Calculated elastic constant C11, elastic constant C13 and transverse speed of sound of crystals that contain tantalum

For 12 crystals that contain tantalum, the table gives the elastic constant C11, elastic constant C13 and transverse speed of sound as obtained from PET-MAD-S 1.6 calculations carried out with UPET 0.3.1.

\begin{tabular}{lrrr}
\hline
crystal & C11 (GPa) & C13 (GPa) & transverse speed of sound (km/s) \\
\hline
TaNb3WC5 (R3m) & 435.5 & 205.52 & 3.56 \\
HfTa2WC4 (R3m) & 452.6 & 188.45 & 3.23 \\
Ta3WC2 (P3m1) & 447.3 & 177.91 & 2.86 \\
Hf2TaC3 (P-3m1) & 445.5 & 144.94 & 3.50 \\
Ta2NbV3N6 (P-6) & 551.3 & 136.75 & 4.60 \\
TaSiC2 (R-3m) & 453.1 & 122.44 & 3.68 \\
TaNb4VN6 (P-62m) & 515.0 & 114.72 & 4.77 \\
TaV2CN2 (P3m1) & 585.5 & 111.95 & 4.90 \\
TaNb2CN2 (P3m1) & 504.5 & 110.08 & 4.27 \\
TaNbSi2 (P4/mmm) & 232.6 & 38.74 & 2.64 \\
TaSF2 (P4/mmm) & 254.8 & 23.55 & 2.83 \\
K6TaNbSe8 (R3) & 24.6 & 11.78 & 1.36 \\
\hline
\end{tabular}

As a rule, though not always, a crystal with a higher transverse speed of sound also has a higher elastic constant C11. The trend does not hold for TaNb3WC5 and HfTa2WC4. With 3.56 km/s, TaNb3WC5 has the higher transverse speed of sound (against 3.23 km/s for HfTa2WC4), but its elastic constant C11 is lower: 435.5 GPa against 452.6 GPa.